# A worked example: ionisation energy, electron affinity and band gap in films with (11-20) faces

We calculated the ionisation energy, electron affinity and band gap of 12 films with (11-20) faces with SCAN, running the calculations in VASP 6.6.1. The table gathers the results. Before these calculations, the crystal structures had been relaxed with a different method, PBEsol.

<table>
<tr><th>crystal</th><th>crystal structure</th><th>film</th><th>ionisation energy (eV)</th><th>electron affinity (eV)</th><th>band gap (eV)</th></tr>
<tr><td>BiP(11-20)</td><td>R3m</td><td>10.2 Å</td><td>4.7</td><td>4.298</td><td>0.4</td></tr>
<tr><td>Al2SbP(11-20)</td><td>R3m</td><td>4.1 Å</td><td>5.8</td><td>3.696</td><td>2.1</td></tr>
<tr><td>AlN(11-20)</td><td>wurtzite</td><td>9.4 Å</td><td>6.1</td><td>2.588</td><td>3.5</td></tr>
<tr><td>Al2SbAs(11-20)</td><td>R3m</td><td>12.6 Å</td><td>5.2</td><td>4.297</td><td>0.9</td></tr>
<tr><td>SnPbTeSe(11-20)</td><td>R3m</td><td>4.4 Å</td><td>4.8</td><td>3.529</td><td>1.2</td></tr>
<tr><td>Al4C3(11-20)</td><td>R-3m</td><td>8.3 Å</td><td>4.9</td><td>3.767</td><td>1.2</td></tr>
<tr><td>Zn4CdSe5(11-20)</td><td>R3m</td><td>8.1 Å</td><td>6.0</td><td>3.797</td><td>2.2</td></tr>
<tr><td>CdTe(11-20)</td><td>wurtzite</td><td>11.5 Å</td><td>5.5</td><td>3.744</td><td>1.8</td></tr>
<tr><td>BeO(11-20)</td><td>wurtzite</td><td>13.5 Å</td><td>7.7</td><td>0.908</td><td>6.8</td></tr>
<tr><td>AlIn2AsP2(11-20)</td><td>P3m1</td><td>8.2 Å</td><td>5.5</td><td>3.976</td><td>1.5</td></tr>
<tr><td>Mg2AsCl(11-20)</td><td>R3m</td><td>10.9 Å</td><td>4.7</td><td>3.497</td><td>1.2</td></tr>
<tr><td>Ca2SbBr(11-20)</td><td>P-6m2</td><td>7.9 Å</td><td>4.0</td><td>2.542</td><td>1.4</td></tr>
</table>

In this table, band gap and ionisation energy tend to move in the same direction, with a larger band gap in most cases pairing with a higher ionisation energy. Ca2SbBr(11-20) and Al2SbAs(11-20) run against this tendency. Ca2SbBr(11-20) has the larger band gap of the two (1.4 eV and 0.9 eV), while its ionisation energy is lower (4.0 eV and 5.2 eV). Of all the crystals listed, BeO(11-20) has the largest band gap and BiP(11-20) the smallest band gap, with 6.8 eV and 0.4 eV.